For 10 crystals of space group Amm2 that contain selenium, the mean nearest-neighbour distance, effective hole mass, formation energy and band gap were computed at the r2SCAN level with VASP 6.6.1. The results are collected in the table.

| crystal | mean nearest-neighbour distance (Å) | hole mass (mₑ) | formation energy (eV/atom) | band gap (eV) |
|---|---|---|---|---|
| Mn2SeSO8 | 1.650 | 1.3 | −1.4965 | 1.8 |
| Zn3CdSeS3 | 2.389 | 0.4 | −0.8627 | 1.6 |
| NaLiTaNbSe6 | 2.465 | 0.9 | −0.8479 | 1.0 |
| NaLiTa2Se6 | 2.468 | 0.8 | −0.8476 | 1.2 |
| NaLiNb2Se6 | 2.471 | 0.8 | −0.8492 | 1.0 |
| Mg2CdHgSeS3 | 2.495 | 0.5 | −1.0368 | 1.6 |
| Mg2Cd2TeSeS2 | 2.543 | 0.5 | −1.0568 | 1.6 |
| ZnCd3TeSe3 | 2.581 | 0.2 | −0.7096 | 1.0 |
| AlGaIn6Se8 | 2.615 | 0.4 | −0.6376 | 0.6 |
| Cs2Y2Hg2Se5S | 2.823 | 0.5 | −1.4696 | 1.9 |

- The highest formation energy in the table is found for AlGaIn6Se8 (−0.6376 eV/atom), the lowest for Mn2SeSO8 (−1.4965 eV/atom).
- Crystals with a larger band gap tend to have a lower formation energy.
- An exception is formed by NaLiTa2Se6 and NaLiNb2Se6: the band gap of NaLiTa2Se6 (1.2 eV) is larger than that of NaLiNb2Se6 (1.0 eV), yet its formation energy (−0.8476 eV/atom) is higher than that of NaLiNb2Se6 (−0.8492 eV/atom).
- Averaged over the 5 crystals that contain sulfur, the formation energy is −1.1845 eV/atom. For the other crystals the average is −0.7784 eV/atom.